### Results for crystals that contain niobium: formation energies

This entry gives the calculated formation energies for 8 crystals that contain niobium, obtained with PBE in Quantum ESPRESSO. The calculations do not produce the mean atomic mass. The formula alone determines it.

```
crystal    structure  mean atomic mass (u)  formation energy (eV/atom)
HfNbC2          Fmmm                 73.85                     -0.8194
TaNbGa2N4      P-6m2                 58.67                     -0.5231
LaNbSi2O8      I-4m2                 34.66                     -2.7499
Li2TaNbO6         R3                 38.37                     -2.6197
ZrTiNb2O8      P-42m                 37.74                     -2.7762
NbMoN2      P6_3/mmc                 54.22                     -0.7364
NbTe4         P4/mcc                120.66                     -0.3117
Nb2VSi5Ge       I4mm                 49.98                     -0.3838
```

NbTe4 shows the highest formation energy in the table, at -0.3117 eV/atom, while ZrTiNb2O8 shows the lowest formation energy, at -2.7762 eV/atom. In most pairs of crystals, the one with the higher mean atomic mass also has the higher formation energy. HfNbC2 runs against this trend. Its mean atomic mass is higher than that of Nb2VSi5Ge (73.85 u against 49.98 u), yet its formation energy is lower (-0.8194 eV/atom against -0.3838 eV/atom). Averaged over the 3 crystals that contain oxygen, the formation energy is -2.7153 eV/atom. The remaining crystals average -0.5549 eV/atom.